This table records the band gap, electron affinity and ionisation energy obtained for 12 films that contain gallium. All values were calculated with HSE06@PBE in GPAW. All structures used here had been relaxed beforehand with PBEsol.

```json
[
  {"crystal": "Ga3Sb2P(10-10)", "crystal structure": "–", "film": "11 Å, P at the surface", "band gap (eV)": 0.916, "electron affinity (eV)": 4.250, "ionisation energy (eV)": 5.167},
  {"crystal": "GaAlAs2(11-20)", "crystal structure": "–", "film": "8 Å, As at the surface", "band gap (eV)": 1.685, "electron affinity (eV)": 3.851, "ionisation energy (eV)": 5.537},
  {"crystal": "AlGaPN(010)", "crystal structure": "Cm", "film": "7.0 Å", "band gap (eV)": 1.809, "electron affinity (eV)": 3.531, "ionisation energy (eV)": 5.340},
  {"crystal": "GaInN2(100)", "crystal structure": "Pmn2_1", "film": "8.4 Å", "band gap (eV)": 1.851, "electron affinity (eV)": 4.410, "ionisation energy (eV)": 6.260},
  {"crystal": "Ga2Se3(0001)", "crystal structure": "P6_122", "film": "16.0 Å", "band gap (eV)": 1.881, "electron affinity (eV)": 4.466, "ionisation energy (eV)": 6.347},
  {"crystal": "Al2Ga2P3Cl3(100)", "crystal structure": "C2", "film": "20.5 Å", "band gap (eV)": 1.949, "electron affinity (eV)": 4.086, "ionisation energy (eV)": 6.035},
  {"crystal": "GaIn2P3(100)", "crystal structure": "Imm2", "film": "4.0 Å", "band gap (eV)": 2.459, "electron affinity (eV)": 3.394, "ionisation energy (eV)": 5.853},
  {"crystal": "AlGa2N3(11-20)", "crystal structure": "P3m1", "film": "4.7 Å", "band gap (eV)": 2.573, "electron affinity (eV)": 3.762, "ionisation energy (eV)": 6.335},
  {"crystal": "LiGaSeS(100)", "crystal structure": "Pmn2_1", "film": "7.8 Å", "band gap (eV)": 3.121, "electron affinity (eV)": 3.480, "ionisation energy (eV)": 6.601},
  {"crystal": "Ga2O3(0001)", "crystal structure": "R-3c", "film": "9.0 Å", "band gap (eV)": 4.625, "electron affinity (eV)": 3.608, "ionisation energy (eV)": 8.233},
  {"crystal": "GaNO4(100)", "crystal structure": "I-4", "film": "9.1 Å", "band gap (eV)": 5.187, "electron affinity (eV)": 3.983, "ionisation energy (eV)": 9.170},
  {"crystal": "NbGaO4(100)", "crystal structure": "C2/m", "film": "11.9 Å", "band gap (eV)": 5.308, "electron affinity (eV)": 3.622, "ionisation energy (eV)": 8.930}
]
```

The largest band gap was found for NbGaO4(100), at 5.308 eV. The smallest band gap belonged to Ga3Sb2P(10-10), at 0.916 eV. Crystals with a larger band gap mostly had a higher ionisation energy as well.

One exception was GaIn2P3(100): its band gap was larger than that of GaInN2(100) (2.459 eV against 1.851 eV), yet its ionisation energy was lower (5.853 eV against 6.260 eV). Averaged over the 3 crystals that contain oxygen, the band gap was 5.040 eV. For the remaining crystals the mean was 2.027 eV.